**Computed density of states near the Fermi level, volume per atom and density across crystals of space group R32**

Below are the density of states near the Fermi level, volume per atom and density for 7 crystals of space group R32, calculated with PBE as implemented in GPAW. The mean atomic mass in the table is not a calculated result but follows directly from the formula.

\begin{tabular}{lrrrr}
\hline
crystal & DOS within 0.2 eV of the Fermi level (states/eV per atom) & mean atomic mass (u) & volume per atom (Å³) & density (g/cm³) \\
\hline
VFeO3 & 0.910 & 30.96 & 10.16 & 5.1 \\
LaNi2BO6 & 0.596 & 36.31 & 10.36 & 5.8 \\
BaLaSn2O6 & 0.107 & 60.97 & 15.04 & 6.7 \\
Ni3Se2 & 0.444 & 66.80 & 15.26 & 7.3 \\
Hf3Ga2W3 & 1.050 & 153.30 & 17.85 & 14.3 \\
Au5Sb & 0.289 & 184.44 & 19.37 & 15.8 \\
Zn5Pb & 0.265 & 89.02 & 19.51 & 7.6 \\
\hline
\end{tabular}

Crystals with a larger volume per atom tend to have a higher density as well, though the trend is not strict. This does not hold for Zn5Pb and Hf3Ga2W3: the volume per atom of Zn5Pb is larger (19.51 Å³ compared with 17.85 Å³), but its density is lower, 7.6 g/cm³ against 14.3 g/cm³. Mean atomic mass divided by volume per atom gives the density. Working in u and Å³, the result is multiplied by 1.6605 to express it in g/cm³. Despite a very similar volume per atom, 19.37 Å³ and 19.51 Å³, the density of Au5Sb (15.8 g/cm³) is clearly different from that of Zn5Pb (7.6 g/cm³).